### Calculated band gaps of crystals that contain selenium

Calculations with r2SCAN+D4 in VASP gave the band gaps of the 12 crystals that contain selenium in this table. A separate method, PBE, was used to relax the structures first. The mean atomic mass follows directly from the formula and is not a calculated value.

```
crystal,band gap (eV),mean atomic mass (u)
Na2Li2Se3S (P3m1),0.81,41.10
MgZn4SeS4 (R3m),2.26,49.30
NaGaSeS (P3m1),1.36,50.94
Cu2SeS (P3m1),0.00,59.53
Li4GaIn3Se8 (R3m),0.51,67.11
In4SeS5 (C2),0.56,69.86
Zn5Te2SeS2 (I-4m2),1.40,72.52
Zn4Te2SeS (P4mm),0.00,78.47
Zn6Te3Se2S (P31m),0.85,80.42
Zn2TeSe (P3m1),0.93,84.33
Zn4HgTeSe4 (Imm2),0.80,90.56
Bi2SeO2 (I4/mmm),0.74,105.79
```

In this table, mean atomic mass and band gap show no clear relation.